## Films that contain copper: net spin moment per atom, ionisation energy and electron affinity

Unnamed-code calculations with r2SCAN provided the net spin moment per atom, ionisation energy and electron affinity of the 6 films that contain copper in the table.

```
crystal          crystal structure    film  net moment per atom (μB)  ionisation energy (eV)  electron affinity (eV)
Ba2CuP2O8(001)                C2/m  19.8 Å                      0.08                   5.453                    4.12
Zn2CuAs2O8(001)                P-1  18.8 Å                      0.08                   7.634                    6.05
CuWO4(010)                    P2/c   5.5 Å                      0.17                   7.049                    6.47
Nb2Cu3O8(001)                  P-1  17.3 Å                      0.23                   7.535                    6.76
LiCu2F5(001)                  Cmcm  14.6 Å                      0.25                   7.699                    6.91
MgCuO3(0001)                   R-3   9.1 Å                      0.20                   7.959                    7.46
```

In general, the net spin moment per atom is larger where the electron affinity is larger. MgCuO3(0001) and Nb2Cu3O8(001) are one exception. MgCuO3(0001) has the larger electron affinity of the two, 7.46 eV compared with 6.76 eV, while its net spin moment per atom, 0.20 μB, is smaller than that of Nb2Cu3O8(001), 0.23 μB.